Formation energy and net spin moment per atom across crystals of space group I4/mcm that contain fluorine

For 11 crystals of space group I4/mcm that contain fluorine I calculated the formation energy and net spin moment per atom with PBE+U, using VASP 6.6.1, and collected the results below. The mean atomic mass is simply taken from each formula and isn't part of the calculated results.

| crystal | formation energy (eV/atom) | net moment per atom (μB) | mean atomic mass (u) |
|---|---|---|---|
| Ca3VO4F | −3.137 | 0.222 | 28.24 |
| K3CoF5 | −2.751 | 0.333 | 30.14 |
| LaV2F11 | −3.429 | 0.143 | 32.13 |
| Sr3VO4F | −3.094 | 0.222 | 44.09 |
| Sr3CrO4F | −2.993 | 0.000 | 44.21 |
| Sr3FeO4F | −2.925 | 0.000 | 44.63 |
| FePtF4 | −1.800 | 0.000 | 54.49 |
| MnAuF4 | −2.008 | 0.667 | 54.65 |
| FeHgF4 | −2.092 | 0.000 | 55.40 |
| CoPbF4 | −2.468 | 0.500 | 57.02 |
| Eu3AlO4F | −3.375 | 2.333 | 62.87 |

There is no clear trend linking net spin moment per atom to mean atomic mass among these crystals. One caveat: these calculations say nothing about whether every crystal here can be made, and some are known only on paper.